### Point defects in crystals that contain gold compared by maximum gap near the Fermi level and defect formation energy

Here are 6 point defects in crystals that contain gold. Their maximum gap near the Fermi level and defect formation energy were calculated with r2SCAN in the unnamed code.

```
crystal    crystal structure                                               defect  max. gap near the Fermi level (eV)  defect formation energy (eV)
RbAuIBr2                 P-1                    Rb interstitial, cell of 31 atoms                                 1.3                         -2.28
InAu7O4                 C2/m                     O interstitial, cell of 37 atoms                                 0.5                         -1.63
AgAuO                   Cmme                          O vacancy, cell of 23 atoms                                 1.1                          0.77
Au2SnS3                   Cc           Au vacancy (site 2 of 2), cell of 35 atoms                                 1.4                          1.12
KAuS                    Cmcm                    Au interstitial, cell of 25 atoms                                 1.4                          2.50
Al2CuAuO4              P-6m2  O vacancy (next to 3 Al and 1 Cu), cell of 31 atoms                                 1.4                          6.05
```

At 6.05 eV, the defect formation energy of the O vacancy in Al2CuAuO4 is the highest here. The defect formation energy of the Rb interstitial in RbAuIBr2, -2.28 eV, is the lowest. The maximum gap near the Fermi level and the defect formation energy tend to move together: larger maximum gap near the Fermi level, higher defect formation energy. The Rb interstitial in RbAuIBr2 breaks the pattern relative to the O interstitial in InAu7O4, with a larger maximum gap near the Fermi level (1.3 eV vs 0.5 eV) but a lower defect formation energy (-2.28 eV vs -1.63 eV).